The table lists the minimum direct gap and electron affinity of 8 films with (010) faces. All values were calculated with HSE06 in VASP. These calculations start from structures relaxed with PBEsol.

```
crystal            crystal structure                   film  minimum direct gap (eV)  electron affinity (eV)
Li2AgCl3(010)                   Immm                  7.9 Å                     4.71                   2.161
SnSiO4(010)                     Cmmm                  6.4 Å                     3.31                   5.482
In2IBr(010)                     Amm2                  9.3 Å                     1.86                   3.366
Ga10Hg5Se6S4(010)                  –  9 Å, S at the surface                     1.56                   3.903
SnPb4Se5(010)                   R-3m                  8.6 Å                     1.36                   3.486
SiGe(010)                       Imm2       19.4 Å, H-capped                     1.17                   3.679
PdSeS(010)                    P2_1/c                 11.5 Å                     0.84                   4.729
CaMgSi(010)                     Pnma                  8.8 Å                     0.74                   2.761
```

For these crystals, the minimum direct gap and the electron affinity appear unrelated. The electron affinity of SnSiO4(010) is 5.482 eV, the largest in the table. The electron affinity of Li2AgCl3(010) is 2.161 eV, the smallest.